The table lists the maximum atomic spin moment and mean nearest-neighbour distance of 9 crystals of two elements, all calculated with PBEsol in VASP 6.6.1.

| crystal | structure | max. spin moment of an atom (μB) | mean nearest-neighbour distance (Å) |
|---|---|---|---|
| MnIr3 | Cu3Au type | 2.3 | 2.6696 |
| CoAg3 | Pmm2 | 1.7 | 2.7292 |
| Co5Pd | R32 | 1.7 | 2.4767 |
| Co4Ni3 | I4/mmm | 1.6 | 2.4376 |
| CoCu | C2 | 1.6 | 2.4369 |
| Co2Ni | CdI2 type | 1.6 | 2.4256 |
| TiFe3 | Cu3Au type | 1.4 | 2.5305 |
| GaCo2 | Cmmm | 0.7 | 2.3496 |
| Ni4O5 | Cmcm | 0.5 | 1.9124 |

Sorting the table by maximum atomic spin moment shows the mean nearest-neighbour distance increasing for the most part. An exception is Co4Ni3: its maximum atomic spin moment is larger than that of TiFe3 (1.6 μB against 1.4 μB), yet its mean nearest-neighbour distance is smaller (2.4376 Å against 2.5305 Å). MnIr3 shows the largest maximum atomic spin moment in the table (2.3 μB), Ni4O5 the smallest (0.5 μB).